Listed below are maximum gap near the Fermi level, outward shift of the neighbours and maximum shift of a host atom of 12 point defects in crystals that contain antimony. All values were calculated with PBEsol using the unnamed code.

| crystal | crystal structure | defect | max. gap near the Fermi level (eV) | mean outward shift of neighbours (Å) | max. shift of a host atom (Å) |
|---|---|---|---|---|---|
| TaGa2SbO8 | Cmmm | O vacancy (next to 1 Ga, 1 Sb and 1 Ta), cell of 23 atoms | 1.49 | 0.0 | 0.46 |
| PbSb2S3O3 | Cm | Pb-on-Sb antisite, cell of 27 atoms | 1.33 | 0.2 | 0.27 |
| Al3Sb2P | Imm2 | P-on-Sb antisite, cell of 30 atoms | 0.88 | −0.2 | 0.23 |
| InSbSe3 | – | Sb-on-Se antisite (next to 3 In and 3 Sb), sheet, cell of 35 atoms | 0.70 | 0.0 | 0.21 |
| Al6Sb3AsP2 | Pmm2 | Al vacancy (site 1 of 6), cell of 23 atoms | 0.66 | 0.0 | 0.20 |
| Bi4Sb2Te9 | – | Bi-on-Te antisite (next to 3 Bi), sheet, cell of 30 atoms | 0.66 | −0.1 | 0.14 |
| Sr2Ca2Sb2O | Imm2 | O vacancy, cell of 34 atoms | 0.55 | 0.1 | 0.21 |
| Bi5SbTe9 | – | Te vacancy (site 5 of 9), sheet, cell of 29 atoms | 0.53 | −0.1 | 0.28 |
| Al8SbAs7 | C2 | Al-on-As antisite (site 1 of 4), cell of 32 atoms | 0.32 | 0.1 | 0.26 |
| Na2SrCdSb2 | Pmc2_1 | Cd vacancy, cell of 23 atoms | 0.29 | 0.0 | 0.29 |
| ScNiSb | half-Heusler | Sb-on-Sc antisite, cell of 48 atoms | 0.27 | 0.0 | 0.07 |
| Bi2Sb2Te5Se | – | Se-on-Bi antisite (next to 1 Se and 5 Te), sheet, cell of 20 atoms | 0.26 | 0.1 | 0.73 |

The largest maximum gap near the Fermi level is that of the O vacancy in TaGa2SbO8, at 1.49 eV, and the smallest is that of the Se-on-Bi antisite in Bi2Sb2Te5Se, at 0.26 eV. In these data, maximum gap near the Fermi level does not follow outward shift of the neighbours in any clear way.